For 9 crystals of space group Fd-3m that contain boron, we calculated the net spin moment per atom and lattice parameter a with PBE, using VASP 6.6.1. The results are collected in the table. The mean atomic mass follows from the formula of each crystal, so it is not a calculated result.

```
crystal    mean atomic mass (u)  net moment per atom (μB)  a (Å)
Cr4Ni2B                   48.03                       0.0  10.66
V6Cu6B                    53.67                       0.0  10.91
Cr4Pd2B                   61.66                       0.3  11.26
Nb3CrCo2B                 65.63                       0.0  11.52
Zr3TaFe2B                 82.45                       0.2  12.32
Cr4Pt2B                   86.99                       0.3  11.29
Ta3Ni3B                  104.25                       0.0  11.44
CrCu2W3B                 105.92                       0.1  11.31
Ta4Fe2B                  120.90                       0.0  11.78
```

Crystals with a higher mean atomic mass tend to have a larger lattice parameter a as well. CrCu2W3B and Zr3TaFe2B go against this tendency. The mean atomic mass is 105.92 u for CrCu2W3B and 82.45 u for Zr3TaFe2B, so it is higher for CrCu2W3B, but the lattice parameter a of CrCu2W3B is smaller: 11.31 Å compared with 12.32 Å.

Comparing Cr4Pt2B with Nb3CrCo2B gives another case of this kind. Of the two, Cr4Pt2B has the higher mean atomic mass (86.99 u, compared with 65.63 u), yet its lattice parameter a (11.29 Å) is smaller than that of Nb3CrCo2B (11.52 Å). Look at the series Cr4Ni2B 10.66 Å, Cr4Pd2B 11.26 Å, Cr4Pt2B 11.29 Å. One element goes down its group from left to right, and the lattice parameter a increases every time. Among the crystals in the table, 3 contain tantalum. Their mean lattice parameter a is 11.85 Å, compared with 11.16 Å for all others. These calculations cannot decide whether each crystal can be made in practice, and a few of them exist only on paper.